## Computed values for crystals of three elements: band gaps

The table below gives the band gaps of 13 crystals of three elements, calculated with PBE0 in VASP. The geometries were taken from an earlier relaxation with PBE. Mean atomic masses are taken from the formulae and do not come from the calculations.

```
crystal           structure  band gap (eV)  mean atomic mass (u)
ZrHfSe4               P-4m2           1.71                  97.6
Sc2AlN3               P-3m1           2.19                  26.5
BaTiO3                 Amm2           4.51                  46.6
Mg5Te3Se2              C2/m           2.16                  66.2
HfGeO4                 Cmmm           3.90                  52.5
Si3GeO8                P2/m           6.17                  23.7
Sc2TeO2              I4/mmm           1.26                  49.9
HfTiO4              P-42_1m           4.59                  48.4
SiCO4                 P-3m1           4.14                  17.3
ZrSiO4                I-4m2           5.70                  30.6
SnPbO3     cubic perovskite           3.31                  74.8
AlGa4Sb5               Imm2           1.24                  91.5
LiCoO2               P6_3mc           4.88                  24.5
```

- The band gap ranges from 1.24 eV for AlGa4Sb5 to 6.17 eV for Si3GeO8.
- The band gaps and mean atomic masses broadly run in opposite directions: crystals with a larger band gap mostly show a lower mean atomic mass.
- The tendency does not hold for ZrSiO4 and SiCO4. Here the crystal with the larger band gap, ZrSiO4 (5.70 eV against 4.14 eV), has the higher mean atomic mass (30.6 u against 17.3 u).
- Another exception is found for HfTiO4 and Sc2AlN3. Of the two, HfTiO4 has the larger band gap, at 4.59 eV against 2.19 eV, but its mean atomic mass (48.4 u) is higher than that of Sc2AlN3 (26.5 u).
- The band gap of Sc2TeO2, 1.26 eV, is close to that of AlGa4Sb5, 1.24 eV. Their mean atomic masses, however, are 49.9 u and 91.5 u.